### Table of density and mean nearest-neighbour distance: crystals that contain germanium

This table holds calculated density and mean nearest-neighbour distance for 9 crystals that contain germanium. The method was PET-MAD-S 1.6, and the program was UPET. The mean atomic mass column follows directly from each formula.

```
crystal           density (g/cm³)  mean nearest-neighbour distance (Å)  mean atomic mass (u)
Si4GeSn5 (Imm2)               4.7                               2.5502                    78
Si3Ge2 (C2/m)                 3.6                               2.3724                    46
GePb4C3 (Amm2)                8.8                               2.3702                   117
Co2NiSiGe (P3m1)              7.6                               2.3293                    55
Ge2PbC (R3m)                  7.2                               2.1817                    91
NaInGeF6 (F-43m)              3.8                               1.9930                    36
Si5GeC6 (P3m1)                3.7                               1.8924                    24
ZnGeN2 (R3m)                  6.0                               1.8688                    42
Si2Ge3C5 (Cm)                 4.9                               1.8195                    33
```

Crystals with a larger mean nearest-neighbour distance mostly have a higher mean atomic mass as well. The tendency fails for Si3Ge2 and Ge2PbC: mean nearest-neighbour distance 2.3724 Å against 2.1817 Å, mean atomic mass 46 u against 91 u. The crystal with the larger mean nearest-neighbour distance, Si3Ge2, has the lower mean atomic mass. The mean nearest-neighbour distance hardly separates Si3Ge2 (2.3724 Å) from GePb4C3 (2.3702 Å). Their mean atomic masses, 46 u and 117 u, are clearly apart. The largest mean nearest-neighbour distance is that of Si4GeSn5, at 2.5502 Å, and the smallest is that of Si2Ge3C5, at 1.8195 Å.